**Debye temperature, density and Young's modulus computed for a set of crystals of three elements**

Below are the calculated Debye temperature, density and Young's modulus of 11 crystals of three elements. The calculations used rigid-ion Morse as implemented in LAMMPS 22 Jul 2025.

\begin{tabular}{lrrr}
\hline
crystal & elastic Debye temperature (K) & density (g/cm³) & Young's modulus (GPa) \\
\hline
TiSiO4 (P-42\_1m) & 907 & 4.13 & 350.64 \\
MgNi3O4 (Pm-3m) & 684 & 5.92 & 279.54 \\
Co2Ni3O5 (R-3m) & 629 & 6.66 & 266.94 \\
BaZrO3 (cubic perovskite) & 552 & 6.21 & 262.30 \\
NiSnO3 (R3c) & 573 & 6.76 & 255.44 \\
MnZn3O4 (Pm-3m) & 596 & 6.87 & 251.27 \\
BaGeO3 (cubic perovskite) & 531 & 7.13 & 245.48 \\
ZnGeO3 (R-3) & 581 & 6.35 & 229.97 \\
MgGe2O5 (Cmcm) & 642 & 4.81 & 226.37 \\
TiSnO4 (I-4m2) & 549 & 5.18 & 197.29 \\
Sr2CaO3 (P-3m1) & 426 & 4.62 & 121.90 \\
\hline
\end{tabular}

The highest density in the table belongs to BaGeO3 (7.13 g/cm³), the lowest to TiSiO4 (4.13 g/cm³). Sorting the crystals by density does not bring any clear order into their Debye temperatures.